# Crystals that contain silicon: elastic constant C44 and formation energy

Calculated elastic constant C44 and formation energy are given for 10 crystals that contain silicon. The calculations used PET-OMat-S and were run in UPET 0.3.1.

| crystal | structure | C44 (GPa) | formation energy (eV/atom) |
|---|---|---|---|
| Ti2SiN | R-3m | 23.30 | -1.14 |
| NiSi | CsCl type | 33.47 | -0.28 |
| Co5Ni3SiGe3 | P3m1 | 41.09 | -0.22 |
| Si5Ge5C2 | P3m1 | 47.12 | 0.39 |
| Co3Ir2Si10 | R-3m | 56.22 | -0.45 |
| HfVSi2 | R-3m | 63.87 | -0.34 |
| Ni2Pt2Si3Ge | P4mm | 68.90 | -0.39 |
| HfCoNiSi2 | P4/nmm | 97.73 | -0.75 |
| Fe8Si6GeSn | R3 | 105.31 | -0.29 |
| TiRuSi4 | R-3m | 110.83 | -0.31 |

No clear relation between the elastic constant C44 and the formation energy is apparent in this table. The highest elastic constant C44 in the table belongs to TiRuSi4 (110.83 GPa), the lowest to Ti2SiN (23.30 GPa).